The table lists 9 crystals of space group Imm2 with their formation energy, minimum direct gap and effective hole mass. We calculated these values with r2SCAN, using GPAW.

\begin{tabular}{lrrr}
\hline
crystal & formation energy (eV/atom) & minimum direct gap (eV) & hole mass (mₑ) \\
\hline
Zn5SeS4 & -0.97 & 2.39 & 0.423 \\
MgZnHgTe3 & -0.60 & 1.18 & 0.254 \\
B3Sb2As & 0.20 & 1.47 & 0.208 \\
AlGaInAs3 & -0.48 & 0.98 & 0.150 \\
Lu4Cu4Se7S & -1.20 & 1.62 & 1.278 \\
Mg2CdSe2S & -1.27 & 2.63 & 0.527 \\
Si3Ge2O10 & -2.39 & 5.49 & 2.073 \\
SrSn6N8 & 0.06 & 2.06 & 2.085 \\
Si3Ge2Sn & 0.08 & 0.31 & 0.128 \\
\hline
\end{tabular}

Among these crystals, the minimum direct gap is largest for Si3Ge2O10 (5.49 eV). It is smallest for Si3Ge2Sn (0.31 eV). In most cases, the crystals with a larger effective hole mass also have a larger minimum direct gap. The trend does not hold for Lu4Cu4Se7S and Zn5SeS4. Lu4Cu4Se7S has an effective hole mass of 1.278 mₑ, which is larger than the 0.423 mₑ of Zn5SeS4. Its minimum direct gap of 1.62 eV is still smaller than the 2.39 eV of Zn5SeS4. SrSn6N8 and Mg2CdSe2S form one more exception. The larger effective hole mass belongs to SrSn6N8 (2.085 mₑ, compared with 0.527 mₑ for Mg2CdSe2S). The minimum direct gap of SrSn6N8, at 2.06 eV, is smaller than the 2.63 eV found for Mg2CdSe2S. The effective hole mass barely separates Si3Ge2O10 (2.073 mₑ) from SrSn6N8 (2.085 mₑ). The minimum direct gap does, with 5.49 eV against 2.06 eV. Such calculations leave open whether each of these crystals can be made. Some are so far known only on paper.